## Calculated distance to the site's neighbours and change in volume per atom of point defects in crystals that contain nitrogen

Below are 9 point defects in crystals that contain nitrogen with their distance to the site's neighbours and change in volume per atom. I computed every value in UPET 0.3.1 at the PET-OMat-S level.

| crystal | crystal structure | defect | mean distance to neighbours (Å) | change in volume (%) |
|---|---|---|---|---|
| HfTiN2 | P4/mmm | 25% As | 2.54 | 31.792 |
| TaMoN2 | P-3m1 | 25% C | 2.21 | 1.790 |
| Ga5InN6 | P3m1 | 6.67% Si | 1.81 | −0.740 |
| Hf4C3N | R-3m | 25% Zr | 2.35 | 1.138 |
| AlN | zinc blende | 6.25% Zn | 2.04 | 1.294 |
| ZrHf4N5 | I4/m | 20% Cl | 2.53 | 10.534 |
| In2B3N5 | Imm2 | 10% C | 1.71 | 0.897 |
| SrMg2N2 | P-3m1 | 12.5% Sb | 2.40 | 4.438 |
| Sc3Al2N5 | R-3m | 20% O | 2.25 | 0.712 |

In this table HfTiN2 with 25% As reaches the largest distance to the site's neighbours, 2.54 Å, while In2B3N5 with 10% C has the smallest distance to the site's neighbours, 1.71 Å. As a rule, the distance to the site's neighbours is larger where the change in volume per atom is larger, though not in every case. Against this tendency, the distance to the site's neighbours of TaMoN2 with 25% C (2.21 Å) is smaller than that of Hf4C3N with 25% Zr (2.35 Å), although TaMoN2 with 25% C has a larger change in volume per atom (1.790 % against 1.138 %). The 3 crystals that contain hafnium have a mean distance to the site's neighbours of 2.47 Å, the others one of 2.07 Å.